The table lists the formation energy and volume per atom of 9 crystals that contain aluminium, calculated with PBE in SIESTA 5.4.2. PBE usually gives volumes slightly larger than measured, and so densities slightly too low.

| crystal | formation energy (eV/atom) | volume per atom (Å³) |
|---|---|---|
| Zn2Al3InO8 (R-3m) | -2.29 | 10.703 |
| LaYAl2O6 (I-42m) | -3.34 | 10.819 |
| AlInO3 (Cm) | -2.12 | 11.928 |
| Al4AsN3 (Amm2) | -0.93 | 13.428 |
| Al3Ni2 (R-3m) | -0.13 | 13.683 |
| AlAgPtRu2 (I4mm) | -0.02 | 14.993 |
| Al4As3P (Amm2) | -0.53 | 23.146 |
| Al2In3Sb3N2 (Imm2) | -0.02 | 24.179 |
| AlGaInAs3 (P3m1) | -0.34 | 26.058 |

The 3 crystals that contain oxygen have a mean formation energy of -2.58 eV/atom, the others one of -0.33 eV/atom. There is a general tendency for the volume per atom to be larger in crystals where the formation energy is higher. The tendency does not hold for AlAgPtRu2 and AlGaInAs3. With a formation energy of -0.02 eV/atom against -0.34 eV/atom, AlAgPtRu2 still has a volume per atom of 14.993 Å³, which is smaller than the 26.058 Å³ of AlGaInAs3.